**Computed mean nearest-neighbour distances for crystals of space group P6_3/mmc**

For 8 crystals of space group P6_3/mmc, I calculated the mean nearest-neighbour distances with PBEsol as implemented in GPAW. The results are collected in the following table. The mean atomic mass follows from the formula alone and is not a result of the calculations.

```
crystal  mean atomic mass (u)  mean nearest-neighbour distance (Å)
BaSn3                  123.37                               3.2102
MgGaAu2                121.99                               2.7071
KHgAs                  104.87                               2.9480
GeTe                   100.11                               2.8859
YFe2                    66.87                               2.6544
CsYO2                   63.45                               2.4891
Zr3AlC2                 54.11                               2.3949
Ti3AlC2                 32.43                               2.2177
```

In general, the mean atomic mass is higher where the mean nearest-neighbour distance is larger, though not in every case. This does not hold for KHgAs and MgGaAu2. Although the mean nearest-neighbour distance of KHgAs is larger (2.9480 Å compared with 2.7071 Å), its mean atomic mass of 104.87 u is lower than the 121.99 u of MgGaAu2. BaSn3 has the largest mean nearest-neighbour distance in the table, at 3.2102 Å, while the smallest mean nearest-neighbour distance, 2.2177 Å, belongs to Ti3AlC2.